## Computed density, band gap and mean nearest-neighbour distance of crystals of three elements

This table gives the density, band gap and mean nearest-neighbour distance of 19 crystals of three elements. Every value was computed with PW91 using GPAW.

| crystal | density (g/cm³) | band gap (eV) | mean nearest-neighbour distance (Å) |
|---|---|---|---|
| ZnCd3Te4 (P3m1) | 5.552 | 0.6 | 2.78 |
| Mg2SnP2 (P-4m2) | 3.554 | 0.0 | 2.70 |
| Zn2NiAu (Heusler) | 11.297 | 0.0 | 2.64 |
| Hg2SeS (P-4m2) | 7.371 | 0.0 | 2.64 |
| Mg3AsP (Cmme) | 2.603 | 0.5 | 2.62 |
| Cd2SeS (P-4m2) | 5.050 | 0.7 | 2.60 |
| LiCuCl2 (R-3m) | 3.436 | 1.8 | 2.57 |
| AlInAs2 (P-4m2) | 4.620 | 0.5 | 2.54 |
| Mg2SeS (P-4m2) | 2.665 | 2.8 | 2.51 |
| Si2Ge5Sn (P3m1) | 4.595 | 0.0 | 2.47 |
| Zn2SeS (P-4m2) | 4.623 | 1.5 | 2.40 |
| ZrCdN2 (R-3m) | 7.401 | 1.7 | 2.30 |
| GaInN2 (P4/mmm) | 7.663 | 0.0 | 2.25 |
| KNbO3 (cubic perovskite) | 4.623 | 1.5 | 2.17 |
| MgZnO2 (P4/mmm) | 5.131 | 1.5 | 2.14 |
| SrTiO3 (cubic perovskite) | 4.989 | 1.8 | 2.13 |
| InTlF6 (R-3) | 5.460 | 2.8 | 2.11 |
| LiTaO3 (R3c) | 7.206 | 3.7 | 1.96 |
| Si2CO6 (C222) | 2.548 | 5.9 | 1.49 |

Among all entries, ZnCd3Te4 shows the largest mean nearest-neighbour distance (2.78 Å) and Si2CO6 the smallest (1.49 Å). Crystals with a larger band gap mostly have a smaller mean nearest-neighbour distance, though there are exceptions. Cd2SeS and GaInN2 run against this tendency: Cd2SeS has the larger band gap of the two (0.7 eV against 0.0 eV), yet its mean nearest-neighbour distance is larger (2.60 Å against 2.25 Å). Also against the trend: Mg2SeS has a larger band gap than MgZnO2 (2.8 eV vs. 1.5 eV) but a larger mean nearest-neighbour distance (2.51 Å vs. 2.14 Å). For Zn2SeS 2.40 Å, Cd2SeS 2.60 Å, Hg2SeS 2.64 Å, where one element moves down its group, the mean nearest-neighbour distance goes up at every step.